Below are lattice parameter c, longitudinal speed of sound and band gap of 9 crystals of space group Pm that contain tellurium, calculated with PBEsol using the unnamed code.

```json
[
  {"crystal": "In4TeS3", "c (Å)": 10.905, "longitudinal speed of sound (km/s)": 3.21, "band gap (eV)": 0.44},
  {"crystal": "Li2YSbTe3Se", "c (Å)": 7.395, "longitudinal speed of sound (km/s)": 3.37, "band gap (eV)": 0.89},
  {"crystal": "MgZnCd2Te4", "c (Å)": 7.788, "longitudinal speed of sound (km/s)": 3.39, "band gap (eV)": 1.05},
  {"crystal": "Mg3CdTe4", "c (Å)": 7.898, "longitudinal speed of sound (km/s)": 3.50, "band gap (eV)": 1.79},
  {"crystal": "MgZn2CdTe4", "c (Å)": 7.621, "longitudinal speed of sound (km/s)": 3.52, "band gap (eV)": 1.01},
  {"crystal": "MgZnCd2TeS3", "c (Å)": 7.133, "longitudinal speed of sound (km/s)": 4.23, "band gap (eV)": 1.12},
  {"crystal": "Mg2Cd2TeS3", "c (Å)": 7.234, "longitudinal speed of sound (km/s)": 4.26, "band gap (eV)": 1.11},
  {"crystal": "Mg4TeS3", "c (Å)": 9.871, "longitudinal speed of sound (km/s)": 5.12, "band gap (eV)": 1.98},
  {"crystal": "Mg8TeSeS6", "c (Å)": 9.722, "longitudinal speed of sound (km/s)": 5.37, "band gap (eV)": 1.95}
]
```

Crystals with a higher longitudinal speed of sound mostly have a larger band gap too. Mg2Cd2TeS3 breaks the pattern relative to Mg3CdTe4, with a higher longitudinal speed of sound (4.26 km/s vs 3.50 km/s) but a smaller band gap (1.11 eV vs 1.79 eV).

Mg8TeSeS6 has the highest longitudinal speed of sound (5.37 km/s), In4TeS3 the lowest (3.21 km/s). Mean longitudinal speed of sound: 4.44 km/s for the 5 crystals that contain sulfur, 3.45 km/s for the others. With almost equal longitudinal speed of sound (3.50 km/s and 3.52 km/s), Mg3CdTe4 and MgZn2CdTe4 still differ clearly in band gap (1.79 eV and 1.01 eV).

With PBEsol, calculated band gaps tend to come out below the measured values. Keep in mind that this type of calculation doesn't establish that every crystal listed can be made. Some are hypothetical.